# Calculated longitudinal speed of sound, Young's modulus and lattice parameter a of crystals with the rock-salt structure

This section records the longitudinal speed of sound, Young's modulus and lattice parameter a calculated for 7 crystals with the rock-salt structure. All values came from PET-OMAD-S calculations carried out in UPET 0.3.1.

```json
[
  {"crystal": "BaTe", "longitudinal speed of sound (km/s)": 3.11, "Young's modulus (GPa)": 40.1, "a (Å)": 6.945},
  {"crystal": "TlBr", "longitudinal speed of sound (km/s)": 2.15, "Young's modulus (GPa)": 18.2, "a (Å)": 6.557},
  {"crystal": "ZrC", "longitudinal speed of sound (km/s)": 7.87, "Young's modulus (GPa)": 351.3, "a (Å)": 4.668},
  {"crystal": "LaS", "longitudinal speed of sound (km/s)": 4.95, "Young's modulus (GPa)": 80.3, "a (Å)": 5.824},
  {"crystal": "GaP", "longitudinal speed of sound (km/s)": 4.96, "Young's modulus (GPa)": 82.3, "a (Å)": 5.089},
  {"crystal": "InTe", "longitudinal speed of sound (km/s)": 3.13, "Young's modulus (GPa)": 45.4, "a (Å)": 6.147},
  {"crystal": "InN", "longitudinal speed of sound (km/s)": 5.99, "Young's modulus (GPa)": 251.0, "a (Å)": 4.651}
]
```

Crystals with a higher longitudinal speed of sound tended to have a smaller lattice parameter a. Compared with TlBr, BaTe had a higher longitudinal speed of sound, 3.11 km/s against 2.15 km/s, and yet a larger lattice parameter a, 6.945 Å against 6.557 Å, contrary to the tendency. No crystal in the table exceeded BaTe in lattice parameter a (6.945 Å), and none fell below InN (4.651 Å).